I ran r2SCAN+D3(BJ) calculations in GPAW for 8 crystals of two elements and collected their band gap and Young's modulus in the table below. I derived the mean atomic mass from each formula. It is not an output of the calculations.

\begin{tabular}{lrrrr}
\hline
crystal & structure & band gap (eV) & mean atomic mass (u) & Young's modulus (GPa) \\
\hline
AlN & NiAs type & 5.718 & 20.49 & 486.8 \\
BP & wurtzite & 1.146 & 20.89 & 396.1 \\
AlAs & wurtzite & 2.126 & 50.95 & 110.5 \\
SiSe2 & CdI2 type & 0.721 & 62.01 & 71.3 \\
Li3Bi & Fm-3m & 0.783 & 57.45 & 61.5 \\
HfTe2 & CdI2 type & 0.000 & 144.56 & 49.8 \\
SnTe2 & R-3m & 0.000 & 124.64 & 32.2 \\
HgI2 & P4\_2/nmc & 1.557 & 151.46 & 14.8 \\
\hline
\end{tabular}

AlN has the highest Young's modulus in the table, at 486.8 GPa, and HgI2 the lowest Young's modulus, at 14.8 GPa. Sorting the table by Young's modulus puts most crystals in roughly the reverse order by mean atomic mass, so a higher Young's modulus usually means a lower mean atomic mass. One exception is SiSe2: its Young's modulus is higher than that of Li3Bi (71.3 GPa against 61.5 GPa), yet its mean atomic mass is higher (62.01 u against 57.45 u).